### Table of mean nearest-neighbour distance and lattice parameter c for crystals of space group P-4m2 that contain tin

Listed below are 6 crystals of space group P-4m2 that contain tin with their mean nearest-neighbour distance and lattice parameter c. The values were calculated in VASP at the r2SCAN+rVV10 level. Unlike the other columns, the mean atomic mass followed directly from the chemical formula.

<table>
<tr><th>crystal</th><th>mean nearest-neighbour distance (Å)</th><th>mean atomic mass (u)</th><th>c (Å)</th></tr>
<tr><td>SiSnC2</td><td>1.9812</td><td>42.7</td><td>4.7281</td></tr>
<tr><td>Si3Sn</td><td>2.4346</td><td>50.7</td><td>5.7501</td></tr>
<tr><td>Si2GeSn</td><td>2.4722</td><td>61.9</td><td>5.8056</td></tr>
<tr><td>SiGe2Sn</td><td>2.4818</td><td>73.0</td><td>5.8535</td></tr>
<tr><td>SiGeSn2</td><td>2.6165</td><td>84.5</td><td>6.0496</td></tr>
<tr><td>GeSnPb2</td><td>2.8021</td><td>151.4</td><td>6.5424</td></tr>
</table>

Without exception, each crystal held the same rank in mean atomic mass as in lattice parameter c. The calculated lattice parameter c was largest for GeSnPb2 (6.5424 Å) and smallest for SiSnC2 (4.7281 Å).